Mean nearest-neighbour distance, band gap and surface energy for a set of films with (11-20) faces

The following 10 films with (11-20) faces are listed with their mean nearest-neighbour distance, band gap and surface energy, as calculated with PBEsol in the unnamed program.

| crystal | crystal structure | film | mean nearest-neighbour distance (Å) | band gap (eV) | surface energy (J/m²) |
|---|---|---|---|---|---|
| ScTlS2(11-20) | P6_3/mmc | 3.7 Å | 2.5906 | 2.4 | 0.5 |
| GaCdSbSe(11-20) | R3m | 10.8 Å | 2.5322 | 1.0 | 0.4 |
| Al6NiPt3(11-20) | P3m1 | 8.3 Å | 2.4779 | 0.0 | 1.7 |
| ZnCd2HgO4(11-20) | P3m1 | 3.5 Å | 2.0129 | 1.3 | 0.4 |
| Si3C(11-20) | R3m | 6.6 Å | 1.9816 | 0.0 | 1.1 |
| ZnCdO2(11-20) | P3m1 | 10.1 Å | 1.9797 | 0.7 | 0.7 |
| SrTa2O6(11-20) | P-31m | 5.3 Å | 1.9393 | 4.4 | 0.8 |
| MgZnCuO3(11-20) | P3m1 | 9.6 Å | 1.8977 | 0.0 | 1.0 |
| MgGeN2(11-20) | P3m1 | 16.0 Å | 1.8624 | 0.6 | 1.1 |
| VFe2N3(11-20) | P3m1 | 6.0 Å | 1.7774 | 0.0 | 1.7 |

Crystals with a larger band gap tend to have a lower surface energy. SrTa2O6(11-20) and GaCdSbSe(11-20) go against this tendency. The band gap of SrTa2O6(11-20) is larger (4.4 eV against 1.0 eV), while its surface energy is higher: 0.8 J/m² against 0.4 J/m².